The table below gives the shear modulus and Debye temperature of 18 crystals of three elements, as calculated with SevenNet-l3i5+D3(BJ) in SevenNet.

```
crystal               shear modulus (GPa)  elastic Debye temperature (K)
Na3SbTe4 (I-43m)                        1                           55.1
Na2SnO2 (P2_12_12_1)                   23                          311.4
Al2AsP (P-4m2)                         36                          411.3
GaInN2 (P-4m2)                         66                          443.1
GaIn2Sb3 (Cc)                          14                          163.6
Ga2SiO5 (Pnnm)                         65                          562.8
SiCO4 (C222_1)                         58                          683.1
Ga3InN4 (P-43m)                        76                          498.7
ZnCdSe2 (R3m)                          15                          186.2
YAlO3 (Imma)                           90                          629.2
Al4As3P (P3m1)                         32                          364.0
ZrHfO4 (Pmmn)                          57                          395.5
Al2PO5 (P-1)                           61                          645.5
YSc4N5 (R-3m)                         137                          776.4
ScInN2 (Imma)                          95                          555.7
GaAlAs2 (P3m1)                         28                          292.2
Ti2Si3C5 (R3m)                         49                          554.2
YAlN2 (P3m1)                           41                          430.2
```

In general, a higher Debye temperature is accompanied by a higher shear modulus, though the relation is not strict. An exception is found in SiCO4 and Ga3InN4. The Debye temperature of SiCO4 is higher (683.1 K against 498.7 K), but its shear modulus, at 58 GPa, is lower than that of Ga3InN4, at 76 GPa. The 3 crystals that contain yttrium have a mean Debye temperature of 611.9 K, while the remaining crystals have a mean of 408.2 K.